Crystals of space group I4/mmm that contain antimony and their density and lattice parameter a

Using CP2K 2026.2 at the PBEsol level, we obtain the density and lattice parameter a for 6 crystals of space group I4/mmm that contain antimony. The table below summarizes them.

| crystal | density (g/cm³) | a (Å) |
|---|---|---|
| BaCdSb2 | 6.40 | 4.582 |
| BaCrSb2 | 6.00 | 4.417 |
| BaMnSb2 | 5.98 | 4.460 |
| BaTiSb2 | 5.82 | 4.428 |
| Sr2Ti2Sb2OF2 | 5.36 | 4.078 |
| Sr4Sb2O | 4.75 | 4.973 |

The data reveal no systematic link between the density and the lattice parameter a.